## Crystals that contain nitrogen: effective electron mass and minimum direct gap

Here are effective electron mass and minimum direct gap for 6 crystals that contain nitrogen. None of these are measured. They were calculated with TPSS in Quantum ESPRESSO. The atomic positions and cells were first relaxed with r2SCAN. The mean atomic mass is not a calculated result. It follows from the formula.

| crystal | structure | mean atomic mass (u) | electron mass (mₑ) | minimum direct gap (eV) |
|---|---|---|---|---|
| MgCN2 | R-3m | 16 | 0.961 | 4.894 |
| CaCN2 | R-3m | 20 | 0.618 | 4.596 |
| ZnSiN2 | Pna2_1 | 30 | 0.344 | 3.761 |
| AlBN2 | P-4m2 | 16 | 0.414 | 3.199 |
| B2PN | P3m1 | 17 | 0.410 | 1.218 |
| Al3P2N | P3m1 | 26 | 0.188 | 0.358 |

Effective electron mass and minimum direct gap tend to go together. Where the effective electron mass is larger, the minimum direct gap is usually larger too. AlBN2 and ZnSiN2 are one exception. The effective electron mass of AlBN2 is larger (0.414 mₑ against 0.344 mₑ). But its minimum direct gap is smaller (3.199 eV against 3.761 eV).